# Computed work function, density of states near the Fermi level and surface energy of films with (110) faces

The table lists work function, density of states near the Fermi level and surface energy for 13 films with (110) faces, all calculated with r2SCAN in VASP 6.6.1.

```
crystal        crystal structure    film  work function (eV)  DOS within 0.2 eV of the Fermi level (states/eV per atom)  surface energy (J/m²)
NiPdSi2(110)                Pmm2   4.6 Å               4.867                                                      0.258                   0.88
TiSiGe(110)                 F222   6.3 Å               4.729                                                      0.426                   1.57
TaAlCo2(110)             Heusler   4.2 Å               4.647                                                      0.820                   2.65
Mo(110)                      bcc  19.9 Å               4.576                                                      0.654                   2.96
Ru(110)                      fcc   4.0 Å               4.361                                                      1.486                   2.95
NiH(110)               rock salt   3.9 Å               4.359                                                      0.922                   1.90
LiPd2Ge(110)             Heusler   6.4 Å               3.979                                                      0.415                   0.93
LaPt2Si2(110)             P4/nmm   4.3 Å               3.888                                                      0.639                   1.36
Zr3AlIn2(110)             P4/mmm   6.5 Å               3.860                                                      1.015                   1.44
ThGa4Co(110)                Cmcm   8.0 Å               3.747                                                      0.574                   1.41
Ti4CO(110)                I4_1md   9.9 Å               3.386                                                      0.947                   2.83
YAg(110)               CsCl type  15.2 Å               3.371                                                      0.782                   1.08
SrSi2(110)              I4_1/amd   7.8 Å               3.328                                                      0.463                   0.73
```

The density of states near the Fermi level ranged from 0.258 states/eV per atom for NiPdSi2(110) to 1.486 states/eV per atom for Ru(110). Where the density of states near the Fermi level was higher, the surface energy was mostly higher too. Zr3AlIn2(110) and Mo(110) did not fit the tendency. Zr3AlIn2(110) had the higher density of states near the Fermi level, 1.015 states/eV per atom against 0.654 states/eV per atom, and still the lower surface energy, 1.44 J/m² against 2.96 J/m². A mean density of states near the Fermi level of 0.447 states/eV per atom was found for the 4 crystals that contain silicon, and of 0.846 states/eV per atom for the others.